Calculated density, band gap and effective electron mass for crystals of space group Pmm2 that contain oxygen

Computed values of the density, band gap and effective electron mass are given for 7 crystals of space group Pmm2 that contain oxygen. We used r2SCAN within GPAW.

```
crystal      density (g/cm³)  band gap (eV)  electron mass (mₑ)
CsRb6Na5O12             3.49          1.786               2.054
Ta2O5                   8.45          2.483               0.591
ZrSnPb2O6               8.46          3.173               0.352
Ba2ScTaO6               7.01          1.767               0.626
CsRb3Na2O6              3.57          1.251               1.635
BaCaHf2O6               7.34          4.138               0.630
Ba2TiSnO6               6.56          2.709               0.393
```

ZrSnPb2O6 has the highest density in the table, at 8.46 g/cm³. CsRb6Na5O12 has the lowest, at 3.49 g/cm³. We observe an inverse trend between the effective electron mass and the density. Exceptions may occur. An exception appears for BaCaHf2O6 and Ba2TiSnO6. Their effective electron masses are 0.630 mₑ and 0.393 mₑ, so the effective electron mass of BaCaHf2O6 is larger. Their densities are 7.34 g/cm³ and 6.56 g/cm³, so the density of BaCaHf2O6 is higher.